**Overview of mean nearest-neighbour distance and surface energy for films with (110) faces**

I've put the mean nearest-neighbour distance and surface energy of 15 films with (110) faces into the table below. The figures come from CHGNet 0.3.0 calculations run in the chgnet package.

| crystal | crystal structure | film | mean nearest-neighbour distance (Å) | surface energy (J/m²) |
|---|---|---|---|---|
| PbS(110) | rock salt | 10.6 Å | 2.87 | 0.187 |
| GaBi(110) | zinc blende | 9.0 Å | 2.75 | 0.222 |
| Hf2VRh(110) | P4/mmm | 4.5 Å | 2.73 | 1.264 |
| Mo(110) | bcc | 11.2 Å | 2.68 | 1.931 |
| CoPt(110) | P4/mmm | 5.6 Å | 2.58 | 1.382 |
| ScS(110) | rock salt | 9.1 Å | 2.55 | 0.432 |
| AlFe(110) | CsCl type | 6.2 Å | 2.49 | 1.319 |
| FeRu(110) | CsCl type | 8.4 Å | 2.48 | 1.084 |
| MnNi2Sn(110) | Heusler | 4.2 Å | 2.47 | 0.748 |
| InCuSe2(110) | I-42d | 8.3 Å | 2.44 | 0.178 |
| GaP(110) | zinc blende | 17.3 Å | 2.36 | 0.410 |
| AlP(110) | zinc blende | 5.8 Å | 2.35 | 0.583 |
| NbO(110) | Pm-3m | 6.9 Å | 2.00 | 1.481 |
| FeNiB2(110) | Amm2 | 6.2 Å | 1.92 | 1.135 |
| Al2O3(110) | C2/m | 11.4 Å | 1.77 | 1.568 |

Of all the crystals here, Mo(110) has the highest surface energy (1.931 J/m²) and InCuSe2(110) the lowest (0.178 J/m²). There is no obvious link between the surface energy and the mean nearest-neighbour distance here.